# Crystals of space group P-3m1 and their computed band gaps

Calculations with AM05 in Elk supply the band gaps of 13 crystals of space group P-3m1, and the table collects the results. Before these calculations, the crystal structures had been relaxed with a different method, namely PBEsol. Mean atomic mass is included for comparison, but it comes from the formula and not from the calculations.

| crystal | band gap (eV) | mean atomic mass (u) |
|---|---|---|
| Y2Se3 | 1.06 | 83 |
| Sr3SeO2 | 1.59 | 62 |
| Y2S3 | 1.64 | 55 |
| Li2SnN2 | 2.11 | 32 |
| Sr3SO2 | 2.21 | 54 |
| InPdSn2 | 0.00 | 115 |
| CrNiSe2 | 0.00 | 67 |
| Si2Ge | 0.51 | 43 |
| Sr3TeO2 | 0.38 | 70 |
| TiTaAlC | 0.00 | 67 |
| TaNbC2 | 0.00 | 74 |
| Y2O3 | 4.19 | 45 |
| HfTaAlC | 0.00 | 100 |

Crystals with a larger band gap tend to have a lower mean atomic mass, although this is a tendency rather than a strict rule. Y2Se3 and CrNiSe2 run against this tendency. Y2Se3 has the larger band gap (1.06 eV against 0.00 eV), while its mean atomic mass of 83 u is higher than the 67 u of CrNiSe2. The same reversal appears when Y2S3 is compared with Si2Ge. The band gap of Y2S3, 1.64 eV, is larger than that of Si2Ge, 0.51 eV, whereas the mean atomic mass of Y2S3 is higher, at 55 u against 43 u. The 3 crystals that contain yttrium have a mean band gap of 2.30 eV, compared with 0.68 eV for the remaining ones.